We calculated the band gap, electron affinity and ionisation energy of 8 films with (010) faces with LDA, using SIESTA, and list them in the table. The crystal structures had been relaxed beforehand with a different method, HSE06.

| crystal | crystal structure | film | band gap (eV) | electron affinity (eV) | ionisation energy (eV) |
|---|---|---|---|---|---|
| Ga2O3(010) | Pbcn | 7.5 Å | 0.950 | 5.87 | 6.82 |
| Li3AlGa2O6(010) | Cm | 9.2 Å | 1.877 | 4.39 | 6.27 |
| Mg2CdSe3(010) | Cc | 12.7 Å | 2.120 | 4.23 | 6.35 |
| Al2BAs3(010) | Imm2 | 17.1 Å | 0.580 | 4.20 | 4.78 |
| SnPb4TeSe4(010) | R3m | 4.3 Å | 1.269 | 3.48 | 4.75 |
| SrN6(010) | Fddd | 14.4 Å | 3.371 | 2.55 | 5.92 |
| CaAl2O4(010) | P2_1/m | 9.4 Å | 4.325 | 1.40 | 5.73 |
| SrCa4O5(010) | C2/m | 3.4 Å | 2.956 | 0.64 | 3.59 |

Crystals with a larger electron affinity tend to have a smaller band gap. One exception is Li3AlGa2O6(010), which has a larger electron affinity than Al2BAs3(010) (4.39 eV against 4.20 eV) but a larger band gap (1.877 eV against 0.580 eV). Another counterexample follows from comparing Mg2CdSe3(010) with SnPb4TeSe4(010). Although the electron affinity of Mg2CdSe3(010) is larger (4.23 eV against 3.48 eV), the band gap of Mg2CdSe3(010) is larger, with 2.120 eV compared with 1.269 eV for SnPb4TeSe4(010). For Mg2CdSe3(010) and Al2BAs3(010), the electron affinities nearly agree at 4.23 eV and 4.20 eV, while the band gaps, 2.120 eV and 0.580 eV, are clearly apart.